**Ionisation energy, band gap and electron affinity: films with (0001) faces**

We calculated the ionisation energy, band gap and electron affinity of 11 films with (0001) faces with LAK, using VASP 6.6.1. The table collects the results. The crystal structures were relaxed beforehand with PBEsol, a different method from the one used here.

\begin{tabular}{lrrrrr}
\hline
crystal & crystal structure & film & ionisation energy (eV) & band gap (eV) & electron affinity (eV) \\
\hline
C(0001) & P6\_3/mmc & 18.7 Å, H-capped & 3.17 & 2.7 & 0.517 \\
Al2O3(0001) & R-3c & 10.8 Å & 7.05 & 5.6 & 1.472 \\
Mg3P2(0001) & P-3m1 & 13.0 Å & 4.04 & 2.4 & 1.675 \\
Ba3GaN3(0001) & P6\_3/m & 14.2 Å & 2.96 & 0.8 & 2.195 \\
Na3Bi(0001) & P6\_3/mmc & 19.3 Å & 2.83 & 0.2 & 2.683 \\
Si3N4(0001) & P6\_3/m & 7.3 Å & 6.02 & 2.5 & 3.519 \\
Si2SeO3(0001) & – & 7 Å, Se at the surface & 6.79 & 2.9 & 3.871 \\
SiO2(0001) & P3\_121 & 9.1 Å & 8.76 & 4.2 & 4.532 \\
Te(0001) & P3\_121 & 11.9 Å & 5.19 & 0.4 & 4.834 \\
Ge3N4(0001) & P6\_3/m & 7.7 Å & 6.21 & 1.3 & 4.886 \\
Ge4Br(0001) & – & 13 Å, H-capped, Br at the surface & 5.66 & 0.7 & 4.914 \\
\hline
\end{tabular}

Crystals with a larger band gap mostly have a higher ionisation energy too. C(0001) and Ge3N4(0001) go against this. C(0001) has the larger band gap, 2.7 eV to 1.3 eV, while its ionisation energy of 3.17 eV is lower than the 6.21 eV of Ge3N4(0001). Mean band gap: 4.2 eV for the 3 crystals that contain oxygen, 1.4 eV for all others. The band gap ranges from 0.2 eV for Na3Bi(0001) up to 5.6 eV for Al2O3(0001).